Crystals that contain niobium compared by densities of states near the Fermi level

We calculated the densities of states near the Fermi level for 8 crystals that contain niobium with MS2 in VASP, and the results are listed below. Before these calculations, the crystal structures had been relaxed with a different method, r2SCAN. One column is different from the rest: the mean atomic mass follows from the formula and is not a calculated result.

| crystal | structure | DOS within 0.2 eV of the Fermi level (states/eV per atom) | mean atomic mass (u) |
|---|---|---|---|
| Ti2NbVN4 | Pmmm | 0.552 | 37.0 |
| TaNbGe | I4/mmm | 0.544 | 115.5 |
| HfTa2NbC4 | P2/m | 0.310 | 85.2 |
| NbN | wurtzite | 0.272 | 53.5 |
| BaCaNb2O6 | P4/mmm | 0.253 | 45.9 |
| NbWO4 | I-4m2 | 0.235 | 56.8 |
| HfNbN2 | C2/m | 0.216 | 74.9 |
| Sr2NbPbO6 | Fm-3m | 0.182 | 57.1 |

Of all the crystals in the table, Ti2NbVN4 has the highest density of states near the Fermi level, 0.552 states/eV per atom, and Sr2NbPbO6 has the lowest, 0.182 states/eV per atom. For this set of crystals, there is no clear link between the mean atomic mass and the density of states near the Fermi level. We can split the table into two groups: 3 crystals that contain oxygen, with a mean density of states near the Fermi level of 0.223 states/eV per atom, and the rest, with a mean of 0.379 states/eV per atom.